The band gap and effective hole mass of 6 crystals with the wurtzite structure were calculated with PBE+D3(BJ) in PySCF and are tabulated below. Structures had previously been relaxed with PBEsol.

```
crystal	band gap (eV)	hole mass (mₑ)
AlN	4.30	0.682
BP	1.11	0.369
InP	0.71	0.155
AlP	2.07	0.444
GaP	1.39	0.258
GaN	1.93	0.472
```

AlN has the largest band gap in the table, at 4.30 eV, and InP the smallest, at 0.71 eV. In most cases the effective hole mass is larger where the band gap is larger. Although the band gap of AlP is larger than that of GaN (2.07 eV against 1.93 eV), its effective hole mass is smaller (0.444 mₑ against 0.472 mₑ).